Sheets that contain chlorine: band gap and energy above the bulk

This entry collects the band gap and energy above the bulk of 10 sheets that contain chlorine. All values come from r2SCAN+D3(BJ) calculations run in VASP.

```
crystal,form,band gap (eV),energy above the bulk (J/m²)
CuCl2,4 layers,0.69,0.23
AlClO,single layer,6.96,0.24
ZrTiP2Cl2,3 layers,0.83,0.37
ZnGeCl6,2 layers,3.04,0.20
TiClO,2 layers,0.00,0.30
Cu2WP2Cl2,3 layers,0.00,0.44
MgCd2Cl6,2 layers,4.68,0.20
SbAsI3Cl3,2 layers,2.82,0.15
CaMg2Cl6,2 layers,6.03,0.20
AgBiPCl,2 layers,0.00,1.30
```

On the whole, the band gap runs against the energy above the bulk. Where the energy above the bulk is higher, the band gap is usually smaller. Compare AlClO with SbAsI3Cl3. The former has the higher energy above the bulk, 0.24 J/m² against 0.15 J/m², but its band gap is larger, 6.96 eV against 2.82 eV. Separating out the 3 crystals that contain phosphorus gives a mean band gap of 0.28 eV for that group and 3.46 eV for the remainder.